### Summary of distance to the site's neighbours and maximum gap near the Fermi level for point defects in crystals that contain aluminium

This memo covers 14 point defects in crystals that contain aluminium. Their distance to the site's neighbours and maximum gap near the Fermi level were calculated with VASP using PBE, and the results are tabulated below.

| crystal | crystal structure | defect | mean distance to neighbours (Å) | max. gap near the Fermi level (eV) |
|---|---|---|---|---|
| AlGa5As2P4 | P3m1 | Zn-doped, cell of 36 atoms | 2.42 | 0.32 |
| Sc3Al2N5 | R-3m | 16.7% Mg | 2.22 | 0.46 |
| Al2B3N5 | Cm | 20% C | 1.57 | 1.44 |
| Al2GaInN4 | R3m | Zn-doped, cell of 32 atoms | 2.02 | 1.19 |
| AlIn3As2P2 | R3m | 12.5% Ge | 2.54 | 0.27 |
| ZnAl2O4 | spinel | Co-doped, cell of 28 atoms | 1.95 | 1.45 |
| Sc2Al2InN5 | R3m | 6.67% O | 2.24 | 1.40 |
| Y3Sc2Al2N7 | R3m | S-doped, cell of 42 atoms | 2.50 | 0.34 |
| Mg2Al3GaO8 | C2/m | Zn-doped, cell of 28 atoms | 2.09 | 3.02 |
| Al2O3 | R-3 | 25% Ge | 2.16 | 3.31 |
| Al5SbAs4 | R3m | P-doped, cell of 30 atoms | 2.43 | 0.64 |
| Al5In2P7 | R3m | Ge-doped, cell of 42 atoms | 2.47 | 0.77 |
| NbAlO4 | Cmmm | Ti-doped, +2% biaxial strain in the (001) plane, cell of 24 atoms | 1.99 | 1.52 |
| GaAlN2 | P-4m2 | Si-doped, cell of 32 atoms | 2.28 | 0.76 |

Crystals whose distance to the site's neighbours is larger mostly show a smaller maximum gap near the Fermi level. This does not hold for every pair. Al2O3 with 25% Ge has the larger distance to the site's neighbours (2.16 Å against 1.57 Å for Al2B3N5 with 20% C), yet its maximum gap near the Fermi level is larger: 3.31 eV against 1.44 eV. Splitting the table, the 3 crystals that contain phosphorus give a mean distance to the site's neighbours of 2.48 Å and the others 2.13 Å.